Table of calculated shear modulus, bulk modulus and formation energy for crystals of two elements

The following table summarizes the shear modulus, bulk modulus and formation energy calculated for 8 crystals of two elements, where every calculation used BLYP in VASP.

```
crystal            shear modulus (GPa)  bulk modulus (GPa)  formation energy (eV/atom)
LuB6 (Pm-3m)                     59.94              166.58                       -0.31
MoB2 (P6/mmm)                   148.82              271.16                       -0.16
WB2 (P6/mmm)                    130.48              286.72                        0.06
LaB6 (Pm-3m)                    125.42              164.91                       -0.56
YSe (rock salt)                  26.84               69.76                       -1.76
YB6 (Pm-3m)                      77.55              165.28                       -0.43
TiAl (P4/mmm)                    59.64              103.01                       -0.41
YSe (zinc blende)                 9.22               46.06                       -1.50
```

A higher formation energy is mostly found in crystals whose bulk modulus is also higher. This trend does not hold for every pair, however. Of LaB6 and TiAl, LaB6 has the higher bulk modulus (164.91 GPa against 103.01 GPa), yet its formation energy (-0.56 eV/atom) is lower than that of TiAl (-0.41 eV/atom).